Below are calculated mean nearest-neighbour distance and density of states near the Fermi level for 9 films with (010) faces. The values come from r2SCAN calculations run in GPAW.

| crystal | crystal structure | film | mean nearest-neighbour distance (Å) | DOS within 0.2 eV of the Fermi level (states/eV per atom) |
|---|---|---|---|---|
| Hf2TaC3(010) | Immm | 9.1 Å | 2.216 | 0.2 |
| MoSiGe(010) | Fdd2 | 6.6 Å | 2.522 | 0.5 |
| YNi(010) | Pnma | 8.2 Å | 2.546 | 0.7 |
| TiGe2(010) | Fddd | 10.7 Å | 2.604 | 0.5 |
| TiMo(010) | Cmmm | 4.6 Å | 2.638 | 1.2 |
| TiSi(010) | Cmmm | 12.3 Å | 2.641 | 0.6 |
| NbW(010) | Cmmm | 4.5 Å | 2.667 | 1.2 |
| ReW3(010) | Immm | 6.6 Å | 2.668 | 0.7 |
| WMo(010) | Cmme | 6.7 Å | 2.676 | 0.9 |

With almost equal mean nearest-neighbour distances, 2.638 Å and 2.641 Å, TiMo(010) and TiSi(010) still differ clearly in density of states near the Fermi level: 1.2 states/eV per atom against 0.6 states/eV per atom. Crystals with a larger mean nearest-neighbour distance tend to have a higher density of states near the Fermi level as well. Compare ReW3(010) and TiMo(010): mean nearest-neighbour distance 2.668 Å and 2.638 Å, density of states near the Fermi level 0.7 states/eV per atom and 1.2 states/eV per atom. Despite the larger mean nearest-neighbour distance, ReW3(010) has the lower density of states near the Fermi level.